Calculated values of distance to the site's neighbours and change in volume per atom are reported here for 12 point defects in crystals that contain iron. They were obtained with SevenNet 0.13.0 at the SevenNet-l3i5 level.

\begin{tabular}{lrrrr}
\hline
crystal & crystal structure & defect & mean distance to neighbours (Å) & change in volume (\%) \\
\hline
FeCoPt2 & P4/mmm & Ga-doped, cell of 32 atoms & 2.715 & -0.04 \\
Fe2Ni & CdI2 type & Zn-doped, cell of 27 atoms & 2.504 & -1.75 \\
MnFePdSi & F-43m & 12.5\% Pt & 2.584 & 1.25 \\
Fe3Ni2 & P4/mmm & 25\% Co & 2.515 & -0.08 \\
MnFeNi5Pt & Pmm2 & Cu-doped, cell of 32 atoms & 2.603 & -1.49 \\
Fe2PdPt & Cmmm & 25\% Au & 2.768 & 0.56 \\
Cr4FeCuS8 & F-43m & 6.25\% P & 2.362 & -0.77 \\
FeNi4Ir2Ge & Pmmm & 25\% Cu, −0.5\% biaxial strain in the (100) plane & 2.598 & 0.72 \\
NaFeAs & P4/nmm & 12.5\% Cu & 2.452 & 1.62 \\
MnFe2Ni5 & Cmmm & 25\% Al & 2.543 & -0.19 \\
ScFe2 & cubic Laves & Mg-doped, cell of 24 atoms & 2.914 & -0.68 \\
Fe3Co & P4/mmm & 25\% Pd & 2.560 & 2.97 \\
\hline
\end{tabular}

We find no consistent trend linking the change in volume per atom to the distance to the site's neighbours among the entries listed.